Listed below are the maximum atomic spin moment and maximum gap near the Fermi level of 13 point defects in crystals that contain titanium, as calculated using PBE+U and the SIESTA code. The structures entering these calculations had been optimized with PBEsol.

```json
[
  {"crystal": "TiNi4GeO8", "crystal structure": "F-43m", "defect": "12.5% N", "max. spin moment of an atom (μB)": 1.7, "max. gap near the Fermi level (eV)": 1.435},
  {"crystal": "LuScTi2O7", "crystal structure": "C2", "defect": "16.7% V", "max. spin moment of an atom (μB)": 0.9, "max. gap near the Fermi level (eV)": 1.736},
  {"crystal": "TiSi2O6", "crystal structure": "C222", "defect": "Ta-doped, cell of 36 atoms", "max. spin moment of an atom (μB)": 0.8, "max. gap near the Fermi level (eV)": 3.397},
  {"crystal": "HfTi3O8", "crystal structure": "Cm", "defect": "N-doped, cell of 36 atoms", "max. spin moment of an atom (μB)": 0.7, "max. gap near the Fermi level (eV)": 2.327},
  {"crystal": "ZrTiO4", "crystal structure": "C2/m", "defect": "N-doped, cell of 36 atoms", "max. spin moment of an atom (μB)": 0.6, "max. gap near the Fermi level (eV)": 1.813},
  {"crystal": "TiZnO3", "crystal structure": "R3c", "defect": "25% Al", "max. spin moment of an atom (μB)": 0.6, "max. gap near the Fermi level (eV)": 2.736},
  {"crystal": "BaTiO3", "crystal structure": "P4mm", "defect": "Ti vacancy, cell of 39 atoms", "max. spin moment of an atom (μB)": 0.5, "max. gap near the Fermi level (eV)": 2.455},
  {"crystal": "TiO2", "crystal structure": "Fd-3m", "defect": "Cl-doped, cell of 24 atoms", "max. spin moment of an atom (μB)": 0.5, "max. gap near the Fermi level (eV)": 3.243},
  {"crystal": "MgTi2P2O10", "crystal structure": "P2_1/c", "defect": "P vacancy, cell of 29 atoms", "max. spin moment of an atom (μB)": 0.5, "max. gap near the Fermi level (eV)": 1.774},
  {"crystal": "BaSrTi2O6", "crystal structure": "P4mm", "defect": "O vacancy (site 4 of 4), cell of 29 atoms", "max. spin moment of an atom (μB)": 0.4, "max. gap near the Fermi level (eV)": 1.429},
  {"crystal": "Ba2SrTi3O9", "crystal structure": "Amm2", "defect": "O vacancy (site 1 of 6), cell of 29 atoms", "max. spin moment of an atom (μB)": 0.3, "max. gap near the Fermi level (eV)": 1.935},
  {"crystal": "BaTiB2O6", "crystal structure": "R-3", "defect": "Sb-doped, cell of 40 atoms", "max. spin moment of an atom (μB)": 0.3, "max. gap near the Fermi level (eV)": 1.982},
  {"crystal": "HfTiO4", "crystal structure": "I-4m2", "defect": "Ga-doped, −1.6% biaxial strain in the (001) plane, cell of 30 atoms", "max. spin moment of an atom (μB)": 0.1, "max. gap near the Fermi level (eV)": 3.079}
]
```

The maximum atomic spin moment is largest for TiNi4GeO8 with 12.5% N (1.7 μB) and smallest for Ga-doped HfTiO4 (0.1 μB). A comparison of the maximum atomic spin moment with the maximum gap near the Fermi level reveals no clear trend for the crystals listed.